**Selected point defects in crystals that contain gold: calculated distance to the site's neighbours, density of states near the Fermi level and change in volume per atom**

This table contains calculated distance to the site's neighbours, density of states near the Fermi level and change in volume per atom for 6 point defects in crystals that contain gold. Method: r2SCAN. Code: VASP 6.6.1.

```
crystal,crystal structure,defect,mean distance to neighbours (Å),DOS within 0.4 eV of the Fermi level (states/eV per atom),change in volume (%)
AuSb2,Pa-3,"Cu-doped, cell of 24 atoms",2.69,0.40,-1.62
MgAu2,I4/mmm,20% Zn,2.82,0.27,-1.19
In2Au,antifluorite,25% Ag,2.85,0.32,0.67
ZnAu,CsCl type,6.25% In,2.85,0.22,1.20
LiAu3,Cu3Au type,25% Pd,2.88,0.28,1.22
Au,fcc,"Y-doped, cell of 27 atoms",2.95,0.32,1.88
```

Crystals with a larger change in volume per atom tend to have a larger distance to the site's neighbours.